Crystals of space group I-42d: formation energy, volume per atom and density

This table collects calculated formation energy, volume per atom and density for 10 crystals of space group I-42d, obtained with PET-MAD-S 1.6 in UPET. The column for mean atomic mass follows from the formula of each crystal and does not depend on the calculations.

| crystal | formation energy (eV/atom) | volume per atom (Å³) | density (g/cm³) | mean atomic mass (u) |
|---|---|---|---|---|
| CuPN2 | -0.2919 | 9.550 | 5.3 | 30.6 |
| AlCuS2 | -0.9940 | 18.363 | 3.5 | 38.7 |
| MgGeP2 | -0.4016 | 22.185 | 3.0 | 39.7 |
| HfSi2N4 | -1.3639 | 10.417 | 6.6 | 41.5 |
| AlAgS2 | -0.9338 | 21.275 | 3.9 | 49.7 |
| GeSnP2 | 0.1713 | 22.474 | 4.7 | 63.3 |
| SiPb2N4 | 0.2942 | 14.084 | 8.4 | 71.2 |
| AlAuS2 | -0.7259 | 20.876 | 5.7 | 72.0 |
| Hg2TeS | -0.2018 | 30.469 | 7.6 | 140.2 |
| Sn3Pb | 0.1231 | 29.093 | 8.0 | 140.8 |

Crystals with a higher mean atomic mass mostly have a larger volume per atom as well. The tendency does not hold for SiPb2N4 and MgGeP2. Although the mean atomic mass of SiPb2N4 is higher (71.2 u against 39.7 u), its volume per atom is smaller (14.084 Å³ against 22.185 Å³). Taking the 3 crystals that contain nitrogen separately, their mean volume per atom is 11.350 Å³, compared with 23.534 Å³ for the remaining crystals. The volume per atom does not change in one direction along the series AlCuS2 18.363 Å³, AlAgS2 21.275 Å³, AlAuS2 20.876 Å³, although only one element moves down its group. The volume per atom ranges from 9.550 Å³ for CuPN2 to 30.469 Å³ for Hg2TeS.